The transverse speed of sound and elastic constant C11 of crystals of space group P4/mmm

I used VASP with r2SCAN to calculate the transverse speed of sound and elastic constant C11 for 10 crystals of space group P4/mmm. The table gives the values I obtained.

| crystal | transverse speed of sound (km/s) | C11 (GPa) |
|---|---|---|
| HfCrN2 | 4.102 | 489 |
| NiIr | 2.907 | 487 |
| HfIr | 2.007 | 320 |
| NiPt2Sn | 2.245 | 295 |
| GaPd5P | 2.608 | 257 |
| TiGa | 3.536 | 215 |
| LaAu3 | 0.956 | 109 |
| LaIn2Sn | 1.923 | 90 |
| HgCdTe2 | 1.623 | 84 |
| NaLaBiI | 1.869 | 68 |

- There is a rough trend in the table. The crystals with a higher elastic constant C11 usually also have a higher transverse speed of sound.
- I noticed at least one case that does not fit. With 320 GPa, the elastic constant C11 of HfIr is higher than the 215 GPa of TiGa, but the transverse speed of sound of HfIr is lower, at 2.007 km/s against 3.536 km/s.
- Of all the crystals in the table, HfCrN2 has the highest elastic constant C11 (489 GPa) and NaLaBiI the lowest (68 GPa).